**Density of states at the Fermi level and lattice parameter a of selected crystals of space group P-3m1**

Here are density of states at the Fermi level and lattice parameter a of 6 crystals of space group P-3m1. Every number comes from a PBE+D3(BJ) calculation in the unnamed code.

| crystal | DOS at the Fermi level (states/eV per atom) | a (Å) |
|---|---|---|
| In2CdGeO4 | 0.288 | 3.113 |
| VSeS | 0.285 | 3.212 |
| TiSeS | 0.282 | 3.413 |
| TiSnSe4 | 0.189 | 3.683 |
| GeSnSe4 | 0.165 | 3.731 |
| SnSeS | 0.441 | 3.755 |

The highest density of states at the Fermi level in the table belongs to SnSeS (0.441 states/eV per atom), the lowest to GeSnSe4 (0.165 states/eV per atom). There is no discernible trend of lattice parameter a with density of states at the Fermi level among these entries. The 3 crystals that contain sulfur have a mean density of states at the Fermi level of 0.336 states/eV per atom, the rest a mean of 0.214 states/eV per atom.